# Bulk modulus, minimum optical phonon frequency, volume per atom and Young's modulus of crystals that contain nickel from calculation

Here we gather the calculated bulk modulus, minimum optical phonon frequency, volume per atom and Young's modulus of 7 crystals that contain nickel. Every value was obtained with MACE-MPA-0 using MACE.

```json
[
  {"crystal": "FeNi6Os", "structure": "C2/m", "bulk modulus (GPa)": 238, "min. optical phonon at Γ (cm⁻¹)": 117.1, "volume per atom (Å³)": 11.6, "Young's modulus (GPa)": 289.0},
  {"crystal": "Co2Ni", "structure": "CdI2 type", "bulk modulus (GPa)": 204, "min. optical phonon at Γ (cm⁻¹)": 113.4, "volume per atom (Å³)": 10.9, "Young's modulus (GPa)": 269.6},
  {"crystal": "ZrNiSi4", "structure": "R-3m", "bulk modulus (GPa)": 107, "min. optical phonon at Γ (cm⁻¹)": 103.6, "volume per atom (Å³)": 15.8, "Young's modulus (GPa)": 155.4},
  {"crystal": "NiIrSi2", "structure": "Pmc2_1", "bulk modulus (GPa)": 178, "min. optical phonon at Γ (cm⁻¹)": 89.2, "volume per atom (Å³)": 13.3, "Young's modulus (GPa)": 198.7},
  {"crystal": "NiRuSi4", "structure": "C2/m", "bulk modulus (GPa)": 169, "min. optical phonon at Γ (cm⁻¹)": 81.9, "volume per atom (Å³)": 14.1, "Young's modulus (GPa)": 114.9},
  {"crystal": "CoNiSn2", "structure": "P6/mmm", "bulk modulus (GPa)": 121, "min. optical phonon at Γ (cm⁻¹)": 64.5, "volume per atom (Å³)": 17.1, "Young's modulus (GPa)": 157.0},
  {"crystal": "Ni3Pt3Si2Ge", "structure": "Pm", "bulk modulus (GPa)": 179, "min. optical phonon at Γ (cm⁻¹)": 61.9, "volume per atom (Å³)": 13.4, "Young's modulus (GPa)": 116.4}
]
```

The table suggests that the bulk modulus runs against the volume per atom, so that a larger volume per atom generally goes along with a lower bulk modulus. FeNi6Os and Co2Ni run against this tendency. FeNi6Os has the larger volume per atom (11.6 Å³ against 10.9 Å³), while its bulk modulus of 238 GPa is higher than the 204 GPa of Co2Ni. FeNi6Os stands out with a bulk modulus of 238 GPa, the highest in the table, while the bulk modulus of ZrNiSi4, at 107 GPa, is the lowest.